### Computed Fermi velocity, density of states near the Fermi level, volume per atom and density for crystals that contain tellurium

Listed here are Fermi velocity, density of states near the Fermi level, volume per atom and density for 10 crystals that contain tellurium. The values were obtained from calculations with WC in GPAW.

| crystal | structure | mean Fermi velocity (×10⁵ m/s) | DOS within 0.2 eV of the Fermi level (states/eV per atom) | volume per atom (Å³) | density (g/cm³) |
|---|---|---|---|---|---|
| HgTe | rock salt | 8.458 | 0.564 | 27.24 | 10.00 |
| PdTe | rock salt | 9.503 | 0.610 | 20.92 | 9.29 |
| PdTe | NiAs type | 5.974 | 0.477 | 21.06 | 9.22 |
| PtGeTeS | R3m | 8.351 | 0.510 | 19.69 | 9.01 |
| CdTe | rock salt | 5.897 | 0.437 | 26.86 | 7.42 |
| Zn2TeSe | P-6m2 | 5.675 | 0.224 | 20.64 | 6.79 |
| LaTe | rock salt | 6.498 | 0.684 | 32.69 | 6.77 |
| BeTe | NiAs type | 5.559 | 0.167 | 18.83 | 6.02 |
| Ga2TeS | R-3m | 8.606 | 0.426 | 20.93 | 5.93 |
| MgTe2 | R-3m | 3.366 | 0.177 | 32.26 | 4.79 |

Where the Fermi velocity is higher, the density of states near the Fermi level is usually higher too. Not all crystals follow this pattern. For Ga2TeS, the Fermi velocity is 8.606 ×10⁵ m/s and thus higher than the 6.498 ×10⁵ m/s of LaTe, while the density of states near the Fermi level of Ga2TeS (0.426 states/eV per atom) is lower than that of LaTe (0.684 states/eV per atom). The highest Fermi velocity in the table is found for PdTe (rock salt) (9.503 ×10⁵ m/s), the lowest for MgTe2 (3.366 ×10⁵ m/s).